# Calculated mean nearest-neighbour distance, density and formation energy of crystals of four elements

Consider 9 crystals of four elements. For each of them, mean nearest-neighbour distance, density and formation energy were calculated with r2SCAN+rVV10, using VASP 6.6.1, and the results are collected in the table.

| crystal | structure | mean nearest-neighbour distance (Å) | density (g/cm³) | formation energy (eV/atom) |
|---|---|---|---|---|
| Ni2P2Se3S3 | R3 | 2.1825 | 4.3 | -0.3755 |
| Al2Ga2SbN3 | Cm | 1.9851 | 4.5 | -0.5134 |
| GeSnSeS3 | P3m1 | 2.5235 | 4.6 | -0.3777 |
| MgGe3Sn2O6 | Pmm2 | 2.0381 | 5.2 | -1.4725 |
| Cd2CuSn3O6 | P4mm | 2.1415 | 6.4 | -1.0586 |
| GaTlTeSe | P-6m2 | 2.6355 | 6.5 | -0.3205 |
| WMoSeS3 | P3m1 | 2.4294 | 6.7 | -0.9175 |
| TiTaSi3Ge | C222 | 2.5329 | 7.3 | -0.4512 |
| Ta2NbVC4 | Pmm2 | 2.1762 | 10.8 | -0.6635 |

Reading down the column, GaTlTeSe has the largest mean nearest-neighbour distance, 2.6355 Å, and Al2Ga2SbN3 the smallest, 1.9851 Å. Mean nearest-neighbour distance and formation energy tend to move together here, a larger mean nearest-neighbour distance mostly coming with a higher formation energy. Compare Cd2CuSn3O6 with Al2Ga2SbN3. With 2.1415 Å against 1.9851 Å, Cd2CuSn3O6 has the larger mean nearest-neighbour distance, and still its formation energy is lower: -1.0586 eV/atom against -0.5134 eV/atom.